**Mean nearest-neighbour distance and density for a set of crystals that contain zinc**

The following table gives calculated values for 17 crystals that contain zinc: the mean nearest-neighbour distance and density, obtained with rigid-ion Morse in LAMMPS. The mean atomic mass is simply worked out from the formula, not obtained from the calculations.

| crystal | structure | mean atomic mass (u) | mean nearest-neighbour distance (Å) | density (g/cm³) |
|---|---|---|---|---|
| MgZn2O3 | Cm | 33.8 | 1.97 | 4.77 |
| MgZn7O8 | R3m | 38.1 | 1.96 | 5.41 |
| Mg3ZnO4 | P2_1/m | 25.3 | 2.10 | 4.46 |
| Zn2GeSnO6 | C2/m | 41.8 | 1.92 | 6.04 |
| ZnNi4O5 | Immm | 38.0 | 2.09 | 6.89 |
| ZnO | zinc blende | 40.7 | 1.96 | 5.80 |
| ZnCu2SnO4 | P-3m1 | 46.9 | 1.89 | 5.90 |
| TiZnO3 | C2/m | 32.2 | 1.92 | 4.69 |
| ZnNi4O5 | C2/m | 38.0 | 2.09 | 6.89 |
| Mg2Zn2CoO5 | Imm2 | 31.8 | 2.10 | 5.66 |
| MgZn2O3 | R3 | 33.8 | 1.96 | 4.77 |
| Mg3Zn5O8 | Imm2 | 33.0 | 1.95 | 4.45 |
| Ca5ZnO6 | P-3m1 | 30.1 | 2.33 | 3.90 |
| Mg4ZnNi3O8 | P-6m2 | 29.2 | 2.01 | 4.36 |
| Zn2SnO4 | Pbam | 44.8 | 1.97 | 6.55 |
| Sc2Zn2O5 | P6_3/mmc | 33.4 | 2.00 | 4.48 |
| Mg2ZnO3 | Pmmm | 27.0 | 2.10 | 4.79 |

- On the whole, the density and the mean atomic mass rise together: where the density is higher, the mean atomic mass is mostly higher too.
- The trend does not hold for Mg2ZnO3 and Mg3Zn5O8. Although Mg2ZnO3 has the higher density, 4.79 g/cm³ compared with 4.45 g/cm³, its mean atomic mass of 27.0 u is lower than that of Mg3Zn5O8, 33.0 u.
- With a volume per atom of 12.32 Å³, the atoms of Mg3Zn5O8 are spread more widely than those of Mg2ZnO3 at 9.37 Å³. This is why Mg3Zn5O8 is the less dense of the two even though its atoms are heavier.
- A mean density of 6.16 g/cm³ is found for the 3 crystals that contain tin, against 5.09 g/cm³ for the remaining ones.

These results do not tell us whether each crystal can actually be made. Some of them are known only from calculations.